### Table of formation energy, bulk modulus and mean nearest-neighbour distance for crystals that contain oxygen

The table lists the formation energy, bulk modulus and mean nearest-neighbour distance of 14 crystals that contain oxygen, calculated with MACE-MPA-0 in MACE 0.3.16.

```
crystal	structure	formation energy (eV/atom)	bulk modulus (GPa)	mean nearest-neighbour distance (Å)
Ca3GaO	Pm-3m	-1.44	53	2.6034
BaSr2Hf3O9	Cmmm	-3.52	162	2.2405
Ba4TiNbSn2O12	I4/mmm	-2.73	129	2.2188
CsNaNb2O6	P4/mmm	-2.43	161	2.2111
Sc2CdO4	spinel	-2.98	132	2.1455
Ca2Zn2CdO5	R3m	-1.97	87	2.1007
ZrHf3O8	P1	-3.66	203	2.0817
ScAlIn2O6	P4/mmm	-1.98	136	2.0686
CaRuO3	Imma	-1.94	164	2.0660
Zn3CdO4	P-43m	-1.44	116	2.0396
TiNb3O8	P2/m	-2.74	217	2.0203
Mg2Zn3CdO6	P31m	-1.89	112	2.0048
NaLi3Cu4O4	Imm2	-1.20	57	1.9309
GeO2	P3_221	-1.79	41	1.7625
```

TiNb3O8 has the highest bulk modulus in the table (217 GPa) and GeO2 the lowest (41 GPa). Where the bulk modulus is higher, the formation energy is mostly lower. Compare CaRuO3 with Ba4TiNbSn2O12: the bulk modulus is 164 GPa and 129 GPa respectively, so CaRuO3 has the higher bulk modulus, yet its formation energy is higher (−1.94 eV/atom against −2.73 eV/atom). For the 3 crystals that contain niobium, the mean bulk modulus is 169 GPa. The remaining crystals give 115 GPa. Not every crystal here need be one that can be made, since some exist only on paper, and the calculations do not settle this.